I ran PBE calculations in VASP for 11 crystals of space group Pbcn, and the table collects their band gaps. All structures come from an earlier relaxation with PBEsol. The mean atomic mass is not a calculated result. It follows from the formula.

```
crystal  band gap (eV)  mean atomic mass (u)
LaSbO4             3.2                    54
PbO2               0.0                    80
ZnTe2O5            2.3                    50
ZnS2O5             3.5                    26
Mo2C               0.0                    68
SnO2               1.4                    50
Ta2C               0.0                   125
W2C                0.0                   127
GeO2               1.9                    35
ZnSe2O5            3.1                    38
TaAlO4             3.4                    45
```

In the series GeO2 1.9 eV, SnO2 1.4 eV, PbO2 0.0 eV, only one element changes, moving down its group, and the band gap goes down every time. I see a general tendency for a larger band gap to go with a lower mean atomic mass.

LaSbO4 does not fit the trend. Compared with GeO2, its band gap is larger (3.2 eV against 1.9 eV), while its mean atomic mass is higher (54 u against 35 u). For the crystals that contain oxygen, 8 in all, the band gap averages 2.4 eV. For the remaining ones it averages 0.0 eV.

Band gaps from PBE usually fall below the measured ones.